### Minimum direct gaps of crystals that contain germanium

This table covers 11 crystals that contain germanium. The columns give minimum direct gaps, calculated with HSE06 using VASP. Structure relaxation was done separately, with LDA. The formula of each crystal fixes its mean atomic mass. The calculations play no part in it.

```json
[
  {"crystal": "Si5GeN8", "structure": "Pm", "mean atomic mass (u)": 23.22, "minimum direct gap (eV)": 5.925},
  {"crystal": "Sc2GeTe2Se2", "structure": "Imm2", "mean atomic mass (u)": 82.24, "minimum direct gap (eV)": 0.873},
  {"crystal": "GeSn5N8", "structure": "Pm", "mean atomic mass (u)": 55.59, "minimum direct gap (eV)": 1.702},
  {"crystal": "SiGeO4", "structure": "Cmmm", "mean atomic mass (u)": 27.45, "minimum direct gap (eV)": 5.457},
  {"crystal": "Si2GeO6", "structure": "C222", "mean atomic mass (u)": 24.98, "minimum direct gap (eV)": 6.593},
  {"crystal": "ZrPtGe", "structure": "half-Heusler", "mean atomic mass (u)": 119.64, "minimum direct gap (eV)": 2.510},
  {"crystal": "GeO2", "structure": "P4_2/mnm", "mean atomic mass (u)": 34.88, "minimum direct gap (eV)": 3.915},
  {"crystal": "GeSe2", "structure": "P3_221", "mean atomic mass (u)": 76.86, "minimum direct gap (eV)": 1.905},
  {"crystal": "Ge2SnTe2Se", "structure": "P3m1", "mean atomic mass (u)": 99.69, "minimum direct gap (eV)": 0.470},
  {"crystal": "Si3GeO8", "structure": "C2", "mean atomic mass (u)": 23.74, "minimum direct gap (eV)": 6.939},
  {"crystal": "HfPtGe", "structure": "half-Heusler", "mean atomic mass (u)": 148.73, "minimum direct gap (eV)": 2.348}
]
```

For the minimum direct gap, Ge2SnTe2Se marks the low end of the table and Si3GeO8 the high end. Sorting by the minimum direct gap roughly sorts the crystals by the mean atomic mass in reverse.

The tendency does not hold for ZrPtGe and GeSn5N8. ZrPtGe has a larger minimum direct gap (2.510 eV vs. 1.702 eV). Its mean atomic mass is nonetheless higher (119.64 u vs. 55.59 u). For the 4 crystals that contain silicon, the mean minimum direct gap is 6.229 eV. For the rest it is 1.960 eV.